For 8 crystals that contain caesium I give here the volume per atom and band gap. The values come from my own calculations with r2SCAN, run in VASP. I did not calculate the mean atomic mass: it follows from the formula alone.

```
crystal      structure  volume per atom (Å³)  mean atomic mass (u)  band gap (eV)
CsRbH2          P4/mmm                30.086                    55           2.49
CsZn4As3        P4/mmm                23.264                    77           0.20
Cs2Ag4BrCl5       Amm2                31.398                    80           2.72
CsH          CsCl type                27.854                    67           3.15
CsAgO           I4/mmm                27.229                    86           1.83
CsLaNi4As4        C2/m                19.649                    81           0.00
CsLaTa2O6        Fm-3m                13.618                    73           0.00
CsRbAl2Cl6       F-43m                28.441                    49           2.37
```

I see a general tendency for the volume per atom to be larger in crystals whose band gap is larger. The tendency does not hold for CsH and CsRbH2: with 3.15 eV the band gap of CsH is larger than the 2.49 eV of CsRbH2, while the volume per atom of CsH, 27.854 Å³, is smaller than that of CsRbH2, 30.086 Å³.

Calculations of this kind do not show whether all of these crystals can be made, and some of them exist only on paper.